Change in volume per atom, distance to the site's neighbours and density of states near the Fermi level for point defects in crystals that contain sulfur

We calculated the change in volume per atom, distance to the site's neighbours and density of states near the Fermi level of 6 point defects in crystals that contain sulfur with vdW-DF-C09, using SIESTA. The values are collected below.

| crystal | crystal structure | defect | change in volume (%) | mean distance to neighbours (Å) | DOS within 0.4 eV of the Fermi level (states/eV per atom) |
|---|---|---|---|---|---|
| NbWSe2S2 | P-6m2 | 12.5% As | -0.71 | 2.6664 | 0.44 |
| VS2 | P6_3mc | Bi-doped, cell of 24 atoms | 8.65 | 2.6214 | 0.61 |
| NbS2 | CdI2 type | 12.5% Se | 2.43 | 2.6109 | 0.52 |
| Sn2TeSeS2 | P3m1 | Al-doped, cell of 24 atoms | -2.52 | 2.5627 | 0.30 |
| TaWS4 | P-6m2 | 6.25% Cl | 0.35 | 2.5417 | 0.25 |
| VMoS4 | P-3m1 | 4.17% P | -0.43 | 2.3732 | 0.34 |

The distance to the site's neighbours and the density of states near the Fermi level tend to rise together: where the distance to the site's neighbours is larger, the density of states near the Fermi level is usually higher. Compare NbWSe2S2 with 12.5% As and Bi-doped VS2: the distance to the site's neighbours of NbWSe2S2 with 12.5% As is larger (2.6664 Å against 2.6214 Å), while its density of states near the Fermi level of 0.44 states/eV per atom is lower than the 0.61 states/eV per atom of Bi-doped VS2. Of all entries, NbWSe2S2 with 12.5% As reaches the largest distance to the site's neighbours with 2.6664 Å, while VMoS4 with 4.17% P stays at 2.3732 Å, the smallest value listed.